Films with (111) faces: work function and density of states near the Fermi level

Here are the work function and density of states near the Fermi level for 9 films with (111) faces. All values were calculated with RPBE, using VASP. The crystal structures were relaxed beforehand with a different method, PBEsol.

```
crystal	crystal structure	film	work function (eV)	DOS within 0.2 eV of the Fermi level (states/eV per atom)
Pd(111)	fcc	8.9 Å	5.06	2.210
CuAu3(111)	Cu3Au type	9.2 Å	4.80	0.236
Ir(111)	fcc	11.1 Å	5.36	1.111
AgPt3(111)	Cu3Au type	4.5 Å	5.10	1.242
AlPt3(111)	Cu3Au type	4.5 Å	5.06	0.938
CoPd(111)	–	8 Å, Pd at the surface	4.82	0.853
Li3As(111)	Cu3Au type	11.4 Å	3.68	0.428
NbCd3(111)	Cu3Au type	12.2 Å	3.90	1.060
Co(111)	–	8 Å, Co at the surface	4.85	0.753
```

There is a general tendency for the work function and the density of states near the Fermi level to rise together, though not in every case. This does not hold for Co(111) and NbCd3(111). Although Co(111) has a larger work function, 4.85 eV against 3.90 eV, its density of states near the Fermi level of 0.753 states/eV per atom is lower than the 1.060 states/eV per atom of NbCd3(111). Of Ir(111) and Pd(111), Ir(111) has the larger work function, 5.36 eV to 5.06 eV, and still its density of states near the Fermi level (1.111 states/eV per atom) is lower than that of Pd(111) (2.210 states/eV per atom). So this pair breaks the tendency too. The density of states near the Fermi level ranges from 0.236 states/eV per atom for CuAu3(111) to 2.210 states/eV per atom for Pd(111). Pd(111) and AgPt3(111) are a useful pair here: almost the same work function (5.06 eV versus 5.10 eV), but a clearly different density of states near the Fermi level (2.210 states/eV per atom versus 1.242 states/eV per atom).